For 9 crystals of space group P-43m, we calculated the effective electron mass and band gap with r2SCAN in VASP 6.6.1, and the results are collected below. For the structures, we used geometries relaxed with PBE. The mean atomic mass depends only on the formula, so it is not an outcome of the calculations.

| crystal | mean atomic mass (u) | electron mass (mₑ) | band gap (eV) |
|---|---|---|---|
| SrLi3AlTe4 | 71.76 | 0.333 | 1.939 |
| AlIn3N4 | 53.43 | 0.096 | 0.753 |
| Zn3CdO4 | 46.57 | 0.124 | 0.687 |
| GaAl3As4 | 56.29 | 0.153 | 1.375 |
| Al4SbAs3 | 56.81 | 0.181 | 1.115 |
| AlIn3P4 | 61.92 | 0.121 | 1.543 |
| TaNbTl6Se8 | 133.24 | 1.204 | 2.402 |
| AlIn3As4 | 83.89 | 0.033 | 0.468 |
| Al4P3N | 26.86 | 0.261 | 0.912 |

Broadly speaking, crystals whose band gap is larger mostly have a larger effective electron mass too. One exception is AlIn3P4 against Al4P3N: AlIn3P4 has the larger band gap (1.543 eV against 0.912 eV), yet its effective electron mass is smaller, at 0.121 mₑ compared with 0.261 mₑ. The series AlIn3N4 0.753 eV, AlIn3P4 1.543 eV, AlIn3As4 0.468 eV changes a single element down a group, but the band gap does not move in one direction along it. The band gap ranges from 0.468 eV for AlIn3As4 up to 2.402 eV for TaNbTl6Se8.